**Films with (11-20) faces that contain bromine: calculated electron affinity, ionisation energy and band gap**

The electron affinity, ionisation energy and band gap of 8 films with (11-20) faces that contain bromine were calculated with r2SCAN, using VASP, and are collected in the table. The calculations used structures previously relaxed with PBEsol.

| crystal | crystal structure | film | electron affinity (eV) | ionisation energy (eV) | band gap (eV) |
|---|---|---|---|---|---|
| AgBr(11-20) | wurtzite | 13.1 Å | 4.49 | 6.4 | 1.93 |
| LiCrPBr(11-20) | P3m1 | 7.0 Å | 4.48 | 4.9 | 0.39 |
| RbTiPBr2(11-20) | P-6m2 | 4.2 Å | 2.89 | 3.6 | 0.74 |
| Tl3IBr2(11-20) | P-6m2 | 6.8 Å | 2.88 | 5.4 | 2.54 |
| Tl2BrCl(11-20) | R-3m | 9.1 Å | 2.40 | 5.7 | 3.32 |
| CsK3Tl2Br6(11-20) | – | 7 Å, Tl at the surface | 2.10 | 5.9 | 3.83 |
| K2BrCl(11-20) | R-3m | 9.0 Å | 1.11 | 6.0 | 4.85 |
| CsKBr2(11-20) | – | 7 Å, Cs at the surface | 1.08 | 5.7 | 4.60 |

Crystals with a larger band gap tend to have a smaller electron affinity. The tendency does not hold for AgBr(11-20) relative to LiCrPBr(11-20): with 1.93 eV against 0.39 eV, AgBr(11-20) has the larger band gap, but its electron affinity of 4.49 eV is larger than that of LiCrPBr(11-20), 4.48 eV.